**Band gaps across crystals that contain chlorine**

The values below are calculated with TASK in VASP 6.6.1 and cover the band gaps of 6 crystals that contain chlorine. We use crystal structures that were previously relaxed with PBEsol. The calculations do not produce the mean atomic mass, which follows from the chemical formula.

```json
[
  {"crystal": "CsVCl3 (P6_3/mmc)", "band gap (eV)": 1.1, "mean atomic mass (u)": 58.0},
  {"crystal": "Cs2AgBiCl6 (P4/mmm)", "band gap (eV)": 0.0, "mean atomic mass (u)": 79.5},
  {"crystal": "CsNbCl3 (P6_3/mmc)", "band gap (eV)": 0.0, "mean atomic mass (u)": 66.4},
  {"crystal": "CsTaCl3 (P6_3/mmc)", "band gap (eV)": 0.0, "mean atomic mass (u)": 84.0},
  {"crystal": "GdBi2ClO4 (P4/mmm)", "band gap (eV)": 2.2, "mean atomic mass (u)": 84.3},
  {"crystal": "Cs2AgBiCl6 (I4/mmm)", "band gap (eV)": 2.7, "mean atomic mass (u)": 79.5}
]
```

Knowing the band gap of a crystal here says little about its mean atomic mass. Separating the 3 crystals that contain bismuth from the rest gives mean values of band gap of 1.6 eV and 0.4 eV, respectively.